# Data on minimum direct gap and effective electron mass for crystals of space group R3m

We report the calculated minimum direct gap and effective electron mass of 8 crystals of space group R3m. All values come from PBE+D3(BJ) runs in CP2K 2026.2. These calculations start from structures relaxed with PBEsol.

```
crystal      minimum direct gap (eV)  electron mass (mₑ)
Al4InAs3P2                       1.2                0.36
LiInPI                           1.0                0.38
Mg2Cd2HgS5                       0.9                0.14
Ga5As3P2                         0.9                0.07
Ga5As4P                          0.6                0.04
Li2Mg2PN                         0.5                0.17
Mg2Cd2HgSe5                      0.5                0.07
In7AsP6                          0.3                0.04
```

Al4InAs3P2 has the largest minimum direct gap in the table at 1.2 eV, while In7AsP6 has the smallest at 0.3 eV. In most cases, the effective electron mass is larger where the minimum direct gap is larger. Compared with Li2Mg2PN, Ga5As3P2 has a larger minimum direct gap, 0.9 eV against 0.5 eV, and nevertheless a smaller effective electron mass, 0.07 mₑ against 0.17 mₑ.